### Mercury-doped crystals, calculated substitution energy and distance to the site's neighbours

The substitution energy and distance to the site's neighbours shown here for 9 mercury-doped crystals are calculated values. The unnamed code was used, with PBEsol as the method.

| crystal | crystal structure | defect | substitution energy (eV) | mean distance to neighbours (Å) |
|---|---|---|---|---|
| Sr2InPd2 | C2/c | Hg-doped, cell of 30 atoms | 0.175 | 2.8131 |
| ZnCdSi2P4 | I-4 | Hg-doped, cell of 40 atoms | 0.372 | 2.5182 |
| CdSiAs2 | I-42d | Hg-doped, cell of 40 atoms | 0.386 | 2.6284 |
| Zn4CdTe4Se | Imm2 | Hg-doped, cell of 50 atoms | 0.595 | 2.7335 |
| CdSe | zinc blende | Hg-doped, cell of 32 atoms | 0.748 | 2.6543 |
| Ga4Ru3 | C2/m | Hg-doped, −0.5% biaxial strain in the (100) plane, cell of 35 atoms | 1.024 | 2.7923 |
| Zn4SeS3 | R3m | Hg-doped, cell of 32 atoms | 1.365 | 2.5015 |
| TiZnO3 | R-3 | Hg-doped, cell of 40 atoms | 2.930 | 2.3092 |
| ScGaCu2O4 | P-3m1 | Hg-doped, cell of 32 atoms | 4.532 | 2.2719 |

In general, the distance to the site's neighbours is smaller where the substitution energy is higher. An exception is found for Hg-doped Ga4Ru3 and Hg-doped ZnCdSi2P4: the substitution energy of Hg-doped Ga4Ru3 is higher (1.024 eV against 0.372 eV), yet its distance to the site's neighbours is larger (2.7923 Å against 2.5182 Å). The distance to the site's neighbours of Hg-doped Sr2InPd2, 2.8131 Å, is the largest value in the table. At the other end, 2.2719 Å is obtained for Hg-doped ScGaCu2O4.